The following table holds ionisation energy, minimum direct gap and mean nearest-neighbour distance of 8 films that contain aluminium, as computed with PBEsol in Quantum ESPRESSO.

| crystal | crystal structure | film | ionisation energy (eV) | minimum direct gap (eV) | mean nearest-neighbour distance (Å) |
|---|---|---|---|---|---|
| Al3Sb2As(010) | Imm2 | 19.1 Å | 4.92 | 0.983 | 2.530 |
| Al2InSbAs2(100) | Imm2 | 4.2 Å | 5.27 | 1.431 | 2.483 |
| GaAlN2(110) | P4/mmm | 18.6 Å | 4.40 | 1.409 | 2.058 |
| La2AlGaO6(100) | I4/m | 8.1 Å | 6.17 | 3.339 | 1.973 |
| ScAlN2(11-20) | P3m1 | 10.0 Å | 4.32 | 2.276 | 1.904 |
| Al2GaN3(100) | Cmc2_1 | 14.1 Å | 5.93 | 2.777 | 1.869 |
| NbAlO4(001) | C2/m | 6.2 Å | 6.89 | 3.749 | 1.865 |
| Al2O3(11-20) | R3m | 10.6 Å | 6.75 | 3.481 | 1.810 |

The mean nearest-neighbour distance spans from 1.810 Å for Al2O3(11-20) to 2.530 Å for Al3Sb2As(010). The minimum direct gap and the mean nearest-neighbour distance tend to move in opposite directions: a larger minimum direct gap usually comes with a smaller mean nearest-neighbour distance. Compare Al2InSbAs2(100) with GaAlN2(110): the minimum direct gap of Al2InSbAs2(100) is larger (1.431 eV against 1.409 eV), and still its mean nearest-neighbour distance is larger, at 2.483 Å against 2.058 Å.